In what follows, 8 crystals that contain carbon are compared by their formation energy and density of states near the Fermi level, all calculated with PBEsol in VASP.

```
crystal,structure,formation energy (eV/atom),DOS within 0.2 eV of the Fermi level (states/eV per atom)
Mg2Co3Ni3C2,P4mm,-0.1525,0.680
Hf2Nb2CN3,R-3m,-1.3822,0.341
Ti4C3,R3m,-0.8073,0.392
Si5C3,P-4m2,0.0269,0.205
Mn2ReSnC,P4/mmm,0.0597,0.578
Mn3In2Re3C2,P4mm,0.2282,0.956
CrAlMoC,P6_3mc,-0.2121,0.669
Ge7C,Cm,0.2712,0.079
```

Between Ge7C and Mn3In2Re3C2 lies the full spread in density of states near the Fermi level, from 0.079 states/eV per atom to 0.956 states/eV per atom. Across these crystals, the density of states near the Fermi level does not follow the formation energy in any evident way.